The table below lists band gaps for 10 crystals that contain tellurium. These are calculated values, obtained with revPBE using PySCF 2.15.1. All structures used here come from an earlier relaxation with PBE. The mean atomic mass in the table is not a calculated result. It follows directly from the formula.

| crystal | band gap (eV) | mean atomic mass (u) |
|---|---|---|
| Ag6TeSI2 (C2) | 0.5 | 106.1 |
| Ag6TeSBr2 (C2) | 0.5 | 96.7 |
| Ca4TeCI2 (C2/m) | 1.0 | 69.2 |
| Ag6TeSCl2 (C2) | 0.6 | 87.8 |
| Cd2BiAsTe6 (P31m) | 0.0 | 127.4 |
| CdTe (wurtzite) | 0.7 | 120.0 |
| Ge2TeS (Cm) | 0.7 | 76.2 |
| EuTe (rock salt) | 0.3 | 139.8 |
| Cd6Te2SeS3 (P31m) | 0.4 | 92.1 |
| GeSnTe2 (Pm) | 0.2 | 111.6 |

At the top end of the band gap column sits Ca4TeCI2 with 1.0 eV. At the bottom end sits Cd2BiAsTe6 with 0.0 eV. Crystals with a higher mean atomic mass tend to have a smaller band gap, though this is a tendency rather than a strict rule. An example that does not fit is CdTe against Cd6Te2SeS3: 120.0 u against 92.1 u in mean atomic mass, but 0.7 eV against 0.4 eV in band gap, so the band gap of CdTe is larger.